### Calculated maximum atomic spin moment, volume per atom, formation energy and degree of spin polarisation near the Fermi level for crystals of space group P4/mmm

I ran PBE calculations in Quantum ESPRESSO 7.5 for 8 crystals of space group P4/mmm, and the table gives the resulting maximum atomic spin moment, volume per atom, formation energy and degree of spin polarisation near the Fermi level.

```
crystal    max. spin moment of an atom (μB)  volume per atom (Å³)  formation energy (eV/atom)  degree of spin polarisation (%)
La2AlCoO6                              0.22                  11.2                     -2.7075                               73
LuTiAl2O6                              0.96                   9.7                     -2.6650                              100
Co3NiRu4                               1.57                  12.5                      0.3271                               32
HfCrN2                                 2.50                  10.7                     -1.0925                               27
LaFeSO2                                2.74                  14.5                     -1.7062                               57
BaFe2PbO6                              2.86                  12.1                     -1.5212                                9
Mn4Zn3Au                               3.63                  14.5                      0.0525                               34
MnCrSe2                                4.20                  19.3                     -0.3178                               38
```

The volume per atom ranged from 9.7 Å³ for LuTiAl2O6 up to 19.3 Å³ for MnCrSe2. Crystals with a larger maximum atomic spin moment mostly had a larger volume per atom as well. One exception was LuTiAl2O6: its maximum atomic spin moment was larger than that of La2AlCoO6 (0.96 μB against 0.22 μB), yet its volume per atom was smaller (9.7 Å³ against 11.2 Å³). Whether all of these crystals can be made was not something the calculations could show, and a few exist only on paper.